Crystals of three elements: bulk modulus, minimum optical phonon frequency, density and Young's modulus

Take 16 crystals of three elements. Their bulk modulus, minimum optical phonon frequency, density and Young's modulus were worked out with SevenNet-0 in SevenNet, and that is what the table shows.

\begin{tabular}{lrrrrr}
\hline
crystal & structure & bulk modulus (GPa) & min. optical phonon at Γ (cm⁻¹) & density (g/cm³) & Young's modulus (GPa) \\
\hline
V6CN2 & P-31m & 292.8 & 133 & 5.95 & 199.22 \\
TiWB3 & Cmcm & 291.7 & 53 & 9.21 & 210.24 \\
Nb3MoN4 & P-6m2 & 277.8 & 64 & 8.27 & 186.03 \\
TaNbW2 & Heusler & 253.1 & 25 & 15.59 & 85.80 \\
TaSi2C3 & P3m1 & 206.7 & 48 & 6.48 & 214.20 \\
Si7SnC8 & P3m1 & 192.4 & 71 & 3.81 & 275.62 \\
ZrPbN2 & R-3m & 151.8 & -132 & 8.90 & 136.19 \\
Hf2Si3Ge & C2 & 130.9 & 78 & 8.63 & 133.16 \\
Zr3HfS8 & R-3m & 127.9 & 54 & 4.80 & 77.53 \\
Zn2TeSe & P4/mmm & 63.2 & -93 & 6.45 & 70.30 \\
Cu2BrCl & Pmc2\_1 & 56.7 & 37 & 4.71 & 31.85 \\
Li4FeF7 & F-43m & 47.1 & 80 & 2.38 & 37.04 \\
LaNbSe4 & C2/c & 46.9 & 42 & 5.54 & 36.65 \\
In3As2P & C222\_1 & 46.4 & 53 & 5.13 & 51.77 \\
Ga2AuPb2 & Aea2 & 40.7 & 28 & 9.99 & 15.10 \\
Cd5Te4Se & R3m & 35.3 & 19 & 5.44 & 27.67 \\
\hline
\end{tabular}

Of all the crystals here, the bulk modulus is highest for V6CN2 (292.8 GPa) and lowest for Cd5Te4Se (35.3 GPa). The bulk modulus and the Young's modulus go the same way on the whole, in that the higher the one, the higher the other, as a rule rather than without fail. An exception is V6CN2: its bulk modulus is higher than that of Si7SnC8 (292.8 GPa against 192.4 GPa), yet its Young's modulus is lower (199.22 GPa against 275.62 GPa). Comparing Cu2BrCl with In3As2P gives another case that breaks the pattern, since Cu2BrCl has the higher bulk modulus, 56.7 GPa compared with 46.4 GPa, and yet its Young's modulus of 31.85 GPa is lower than the 51.77 GPa of In3As2P. The mean bulk modulus is 240.8 GPa for the 3 crystals that contain nitrogen and 118.4 GPa for all the rest.

One thing to watch in this table is how imaginary frequencies are written. They show up as negative numbers, and any negative entry tells us the structure isn't stable in this form.